### Crystals that contain carbon: calculated volume per atom and density

Each of the 13 crystals that contain carbon in the table was calculated with r2SCAN in the unnamed plane-wave code, and the columns give the resulting volume per atom and density.

| crystal | volume per atom (Å³) | density (g/cm³) |
|---|---|---|
| TaWCN (Pm) | 10.7 | 15.18 |
| WC (rock salt) | 10.4 | 15.64 |
| Ti6AlInC2 (P4/mmm) | 14.8 | 5.09 |
| Ta3VC2 (P3m1) | 13.1 | 13.04 |
| Ta2Nb2C3 (R3m) | 12.4 | 11.17 |
| Si2GeSnC2 (P3m1) | 15.5 | 4.83 |
| VMo7C4 (P3m1) | 12.3 | 8.69 |
| Si8Ge2SnC (Cm) | 19.6 | 3.53 |
| Cr6Cu2CN (Fm-3m) | 10.8 | 7.18 |
| HfRuWC (P-6m2) | 13.8 | 14.32 |
| GeSnC2 (P-4m2) | 13.9 | 6.42 |
| Zr6AlSnC2 (Fm-3m) | 18.7 | 6.37 |
| Nb2Ge2SnC (I-4m2) | 20.5 | 6.24 |

The volume per atom ranges from 10.4 Å³ for WC to 20.5 Å³ for Nb2Ge2SnC. The volume per atom generally runs against the density: a higher density mostly comes with a smaller volume per atom.

Compare HfRuWC and Cr6Cu2CN: the density is 14.32 g/cm³ for HfRuWC and 7.18 g/cm³ for Cr6Cu2CN, yet the volume per atom of HfRuWC, 13.8 Å³, is larger than that of Cr6Cu2CN, 10.8 Å³. HfRuWC has heavier atoms on average than Cr6Cu2CN, with 118.9 u against 46.5 u. That is why it is denser despite its larger volume per atom, since density is mean atomic mass over volume per atom. Likewise, Ta3VC2 has a higher density than VMo7C4, with 13.04 g/cm³ against 8.69 g/cm³, and yet the volume per atom of Ta3VC2, at 13.1 Å³, is larger than the value of 12.3 Å³ for VMo7C4. Although Ta3VC2 has more volume per atom than VMo7C4, its density is higher. Its mean atomic mass of 103.0 u, compared with 64.2 u for VMo7C4, accounts for this, as density equals mean atomic mass over volume per atom. In density, GeSnC2 and Zr6AlSnC2 are close, at 6.42 g/cm³ and 6.37 g/cm³, yet in volume per atom they are well apart, at 13.9 Å³ and 18.7 Å³. For the 5 crystals that contain tin, the mean volume per atom comes to 17.6 Å³. The remaining crystals average 12.3 Å³.